# Gap between filled and empty levels, defect formation energy, outward shift of the neighbours and maximum shift of a host atom for a set of point defects in crystals that contain sulfur

Below are gap between filled and empty levels, defect formation energy, outward shift of the neighbours and maximum shift of a host atom of 9 point defects in crystals that contain sulfur, calculated with r2SCAN using VASP.

| crystal | crystal structure | defect | gap between filled and empty levels (eV) | defect formation energy (eV) | mean outward shift of neighbours (Å) | max. shift of a host atom (Å) |
|---|---|---|---|---|---|---|
| SnSeS | Imma | Se-on-S antisite, cell of 24 atoms | 0.7 | 0.137 | 0.02 | 0.0 |
| NaCrS2 | R-3m | Cr vacancy, cell of 27 atoms | 0.0 | 5.459 | 0.15 | 0.2 |
| Zn2Hg2SeS3 | P3m1 | Zn-on-Hg antisite (next to 1 S and 3 Se), cell of 32 atoms | 0.3 | −1.544 | −0.17 | 0.3 |
| Cd2SeS | P3m1 | Cd vacancy (next to 3 S and 1 Se), cell of 31 atoms | 0.0 | 4.317 | −0.09 | 0.3 |
| ReSeS | F-43m | S-on-Se antisite, cell of 24 atoms | 0.6 | −0.062 | −0.03 | 0.0 |
| HfSnS4 | Imma | Hf-on-Sn antisite, cell of 24 atoms | 0.5 | −4.167 | −0.03 | 0.1 |
| ZnGaPS | R3m | P-on-S antisite, cell of 28 atoms | 0.0 | 2.267 | −0.06 | 0.1 |
| Zn4TeSeS2 | P3m1 | Zn-on-Te antisite (site 1 of 2), cell of 48 atoms | 0.1 | 2.916 | −0.14 | 0.3 |
| HfSn3S8 | R-3m | Sn-on-S antisite (next to 3 Sn), cell of 24 atoms | 0.0 | 1.298 | 0.02 | 0.5 |

On the whole, defect formation energy runs against gap between filled and empty levels: where the gap between filled and empty levels is larger, the defect formation energy tends to be lower. The trend does not hold for the Se-on-S antisite in SnSeS and the Zn-on-Hg antisite in Zn2Hg2SeS3. Although the gap between filled and empty levels of the Se-on-S antisite in SnSeS is larger (0.7 eV versus 0.3 eV), its defect formation energy is higher (0.137 eV versus −1.544 eV).